# Maximum atomic spin moments of crystals of four elements

Below are the maximum atomic spin moments of 12 crystals of four elements. None of these numbers are measured. They come from SCAN calculations done in VASP. Before these calculations, the structures had been relaxed with a different method, PBE. The mean atomic mass column comes from the chemical formula alone, not from the calculations.

| crystal | structure | max. spin moment of an atom (μB) | mean atomic mass (u) |
|---|---|---|---|
| CaCu3Ru4O12 | Im-3 | 0.186 | 41.35 |
| ZrTiCoSi2 | I-4m2 | 1.242 | 50.84 |
| LiNi2AgO4 | P2/m | 1.429 | 37.02 |
| Co2PdPtGe2 | P-6m2 | 1.709 | 94.10 |
| FeCoMo4B4 | P4/m | 2.220 | 54.18 |
| NaCrTeS4 | P2/m | 2.870 | 47.26 |
| NaMn2HO5 | Cm | 2.922 | 23.76 |
| CsCrP2Se7 | C2 | 2.971 | 72.70 |
| CsCrAs2Te7 | C2 | 3.151 | 111.63 |
| MnFeBi2O6 | R3 | 3.790 | 62.47 |
| Mn2CoAuSb2 | R3m | 4.104 | 101.55 |
| EuCdTeS | R3m | 6.633 | 106.01 |

The maximum atomic spin moment is largest for EuCdTeS, with 6.633 μB, and smallest for CaCu3Ru4O12, with 0.186 μB. If you compare maximum atomic spin moments and mean atomic masses, the crystals with the larger maximum atomic spin moments mostly also have the higher mean atomic masses. The trend does not hold everywhere. NaMn2HO5 has a larger maximum atomic spin moment than ZrTiCoSi2 (2.922 μB vs. 1.242 μB), and still its mean atomic mass (23.76 u) is lower than that of ZrTiCoSi2 (50.84 u). NaMn2HO5 and CsCrP2Se7 almost match in maximum atomic spin moment (2.922 μB, 2.971 μB), and still the mean atomic mass separates them clearly (23.76 u, 72.70 u). The mean maximum atomic spin moment is 4.218 μB for the 3 crystals that contain tellurium and 2.286 μB for all the others.